### Results for crystals of space group P6_3/mmc that contain chlorine: band gap, lattice parameter c, density and mean nearest-neighbour distance

Each row of the table is one of 8 crystals of space group P6_3/mmc that contain chlorine, with its band gap, lattice parameter c, density and mean nearest-neighbour distance as obtained from r2SCAN calculations in VASP 6.6.1.

| crystal | band gap (eV) | c (Å) | density (g/cm³) | mean nearest-neighbour distance (Å) |
|---|---|---|---|---|
| AgCl | 1.8 | 5.717 | 4.7 | 2.6085 |
| RbCuCl3 | 0.0 | 5.874 | 3.5 | 2.6363 |
| RbNiCl3 | 2.2 | 5.889 | 3.4 | 2.6200 |
| CsNiCl3 | 2.3 | 5.929 | 3.7 | 2.6489 |
| RbMgCl3 | 5.9 | 6.122 | 2.7 | 2.6965 |
| CsMgCl3 | 6.1 | 6.162 | 3.1 | 2.7257 |
| MgHCl | 3.7 | 7.087 | 1.7 | 2.0229 |
| PbClF | 3.9 | 8.180 | 6.9 | 2.6877 |

Across most of the table, the crystals with a larger lattice parameter c are also the ones with a larger band gap. RbMgCl3 and MgHCl are one counterexample. The lattice parameter c of MgHCl (7.087 Å) is larger than that of RbMgCl3 (6.122 Å), but the band gap of MgHCl (3.7 eV) is smaller than that of RbMgCl3 (5.9 eV). At 8.180 Å, the lattice parameter c of PbClF is the largest in this set, while AgCl has the smallest lattice parameter c, 5.717 Å.